For 12 crystals that contain palladium, we calculated the volume per atom, formation energy and density with r2SCAN+rVV10, using the unnamed plane-wave code. The results are collected in the table below. The mean atomic mass needs no calculation, since it follows from the chemical formula alone.

```
crystal      structure  volume per atom (Å³)  mean atomic mass (u)  formation energy (eV/atom)  density (g/cm³)
PdC6            P6/mmm                  9.64                    25                        0.28            4.391
CoNiPdPtSi8        R3m                 14.19                    54                       -0.34            6.278
CuPdSiGe3          R3m                 16.78                    69                        0.04            6.861
HfPdTe4           P2/m                 28.43                   133                       -0.56            7.742
NbPdSi           P-62m                 15.00                    76                       -0.66            8.393
Ni2Pd4Si3         Amm2                 12.91                    70                       -0.64            8.966
InPd4Sn2Sb      I4/mmm                 20.35                   112                       -0.25            9.176
AuPdSn6Bi2          C2                 25.48                   143                       -0.07            9.345
MnCo5Pd2        I4/mmm                 12.31                    70                       -0.04            9.482
Cu4Pd             I4/m                 12.04                    72                       -0.07            9.944
CoPd5C2             C2                 12.34                    77                        0.21           10.342
CoPd8           I4/mmm                 14.43                   101                       -0.03           11.636
```

In general, the mean atomic mass is higher where the volume per atom is larger, with some exceptions. Compared with CoPd5C2, CuPdSiGe3 has a larger volume per atom (16.78 Å³ versus 12.34 Å³) but a mean atomic mass that is lower (69 u versus 77 u), contrary to the general tendency. The same kind of deviation appears for CoNiPdPtSi8 relative to Cu4Pd, since CoNiPdPtSi8 combines a larger volume per atom (14.19 Å³, compared with 12.04 Å³) with a lower mean atomic mass (54 u, compared with 72 u). Among these crystals, HfPdTe4 has the largest volume per atom, 28.43 Å³, and PdC6 the smallest, 9.64 Å³.